Each row is one of 12 crystals that contain gold, with its formation energy, volume per atom and density of states near the Fermi level as calculated with PBEsol in VASP 6.6.1.

<table>
<tr><th>crystal</th><th>structure</th><th>formation energy (eV/atom)</th><th>volume per atom (Å³)</th><th>DOS within 0.2 eV of the Fermi level (states/eV per atom)</th></tr>
<tr><td>In2CoAu4Sn</td><td>Pmm2</td><td>0.035</td><td>19.001</td><td>0.8</td></tr>
<tr><td>Co3Au3Sn2</td><td>Amm2</td><td>0.162</td><td>16.149</td><td>1.2</td></tr>
<tr><td>AuSb3</td><td>I4/mmm</td><td>0.246</td><td>24.044</td><td>0.6</td></tr>
<tr><td>ZrAuSiAs</td><td>P4/nmm</td><td>-0.560</td><td>17.514</td><td>0.2</td></tr>
<tr><td>InAu2Sn2Pb</td><td>R3m</td><td>-0.152</td><td>25.098</td><td>0.4</td></tr>
<tr><td>In2Ag2Au3Sb3</td><td>C2/m</td><td>0.030</td><td>22.898</td><td>0.4</td></tr>
<tr><td>CdAuSi</td><td>Fmmm</td><td>0.129</td><td>18.392</td><td>0.4</td></tr>
<tr><td>In4Au3Sn2</td><td>P3m1</td><td>-0.225</td><td>23.795</td><td>0.3</td></tr>
<tr><td>DyAuGe</td><td>P6_3mc</td><td>-0.882</td><td>20.376</td><td>2.2</td></tr>
<tr><td>Au3BiSe4</td><td>C2/m</td><td>-0.092</td><td>22.516</td><td>0.3</td></tr>
<tr><td>InNiAu2</td><td>Pmmm</td><td>-0.098</td><td>16.087</td><td>0.6</td></tr>
<tr><td>AgAu4PdSn2</td><td>R3m</td><td>-0.128</td><td>18.048</td><td>0.3</td></tr>
</table>

Of all the crystals here, InAu2Sn2Pb gives the largest volume per atom, 25.098 Å³, and InNiAu2 the smallest volume per atom, 16.087 Å³. Here the density of states near the Fermi level doesn't say much about the volume per atom, and the two don't line up in any clear way.